Computed with r2SCAN (GPAW): transverse speed of sound, minimum direct gap and Young's modulus for 9 crystals that contain cadmium.

```
crystal       structure  transverse speed of sound (km/s)  minimum direct gap (eV)  Young's modulus (GPa)
NaAlCd2Te4        I-42m                               1.5                      1.7                     30
MgCdHgTe3          P3m1                               1.6                      0.8                     37
CdTe        zinc blende                               1.6                      1.2                     39
Cd2TeSe          Pmn2_1                               1.6                      0.8                     41
Cd4TeSeS2          Amm2                               1.7                      0.7                     43
Cd3Se2S           I-4m2                               1.7                      1.1                     44
ZnCdTe2           I-42d                               1.8                      1.5                     51
ZnCdSe2             R3m                               2.0                      1.2                     56
ZnCdSe2           I-42d                               2.0                      1.4                     58
```

Where the Young's modulus is higher, the transverse speed of sound is mostly higher as well.